The calculations used SevenNet-l3i5 as implemented in SevenNet. They were carried out for 14 platinum-doped crystals. The table gives the resulting change in volume per atom, distance to the site's neighbours and substitution energy.

```
crystal     crystal structure                      defect  change in volume (%)  mean distance to neighbours (Å)  substitution energy (eV)
LaRu2             cubic Laves  Pt-doped, cell of 24 atoms                   0.8                            2.859                     -1.57
NbNiSi           half-Heusler  Pt-doped, cell of 24 atoms                   1.6                            2.543                     -0.78
Zr2Au                  I4/mmm  Pt-doped, cell of 27 atoms                  -0.4                            3.098                     -0.68
NiAg                     R-3m  Pt-doped, cell of 32 atoms                  -0.6                            2.714                     -0.40
Co                        fcc  Pt-doped, cell of 27 atoms                   2.4                            2.553                     -0.24
Ni2Si3               P6_3/mmc  Pt-doped, cell of 30 atoms                   2.1                            2.497                     -0.20
IrRu                     R-3m  Pt-doped, cell of 32 atoms                   0.2                            2.732                     -0.16
Co2Ni3Si10               Immm  Pt-doped, cell of 30 atoms                   2.1                            2.479                     -0.09
CoNiSi4                  R-3m  Pt-doped, cell of 24 atoms                   2.5                            2.474                     -0.06
AlInO2               P6_3/mmc  Pt-doped, cell of 32 atoms                  -1.6                            2.252                     -0.03
CoNi4Ru3                 P2/m  Pt-doped, cell of 32 atoms                   1.9                            2.639                      0.28
CoSi                CsCl type  Pt-doped, cell of 32 atoms                   2.7                            2.525                      1.38
VFeB2                    Amm2  Pt-doped, cell of 28 atoms                   2.2                            2.279                      1.59
CuPN2                   I-42d  Pt-doped, cell of 32 atoms                   2.2                            2.208                      2.60
```

The distance to the site's neighbours and the substitution energy tend to move in opposite directions. This holds for most entries. Pt-doped IrRu does not fit this pattern when set beside Pt-doped NbNiSi. Its distance to the site's neighbours is larger, 2.732 Å against 2.543 Å. Its substitution energy is higher, -0.16 eV against -0.78 eV. A similar distance to the site's neighbours does not imply a similar substitution energy. Pt-doped NbNiSi has 2.543 Å and Pt-doped CoSi has 2.525 Å. The substitution energies are -0.78 eV and 1.38 eV. Sorted by substitution energy, the table starts with Pt-doped LaRu2 at -1.57 eV. It ends with Pt-doped CuPN2 at 2.60 eV. The defect energies assume neutral defects. Atoms added or removed are exchanged with the pure elements.